## Table of surface energy and band gap for films that contain cadmium

We calculated the surface energy and band gap of 16 films that contain cadmium. The method was r2SCAN, and the program was GPAW. The results are in the table.

```
crystal	crystal structure	film	surface energy (J/m²)	band gap (eV)
CdAg(110)	CsCl type	14.1 Å	0.807	0.00
Cd3Os4Si3(100)	C2/m	7.0 Å	1.399	0.00
CdCN2(10-10)	R-3m	5.1 Å	1.066	0.00
Cd2SeS(11-20)	R-3m	5.9 Å	0.802	0.00
SrCd(110)	CsCl type	16.9 Å	0.575	0.00
CaCdAu2(110)	Heusler	4.9 Å	0.640	0.00
ScCd3(0001)	P6_3/mmc	7.2 Å	0.906	0.00
InCd2CuS4(100)	I-42m	14.1 Å	1.018	0.91
CdGeAs2(110)	I-42d	4.3 Å	0.491	1.15
BaCd2P2(10-11)	P-3m1	10.3 Å	0.431	1.35
ZnCdO2(11-20)	P3m1	5.1 Å	0.903	1.38
BaCdPF(100)	P4/nmm	13.1 Å	0.733	1.40
Cd3Te2Se(010)	Imm2	6.7 Å	0.300	1.87
MgCd2Te2Se(010)	Cm	9.0 Å	0.321	2.25
ZnCdTe2(100)	Pmn2_1	6.8 Å	0.257	2.39
ZnCdTeSe(11-20)	R3m	4.3 Å	0.278	2.48
```

We saw a tendency in the table. Where the surface energy was higher, the band gap was mostly smaller. ZnCdO2(11-20) went against this. Its surface energy was higher than that of SrCd(110) (0.903 J/m² against 0.575 J/m²). Yet its band gap was larger: 1.38 eV against 0.00 eV. InCd2CuS4(100) was another exception. Its surface energy was higher than that of Cd2SeS(11-20) (1.018 J/m² against 0.802 J/m²). Yet its band gap was larger than that of Cd2SeS(11-20) (0.91 eV against 0.00 eV).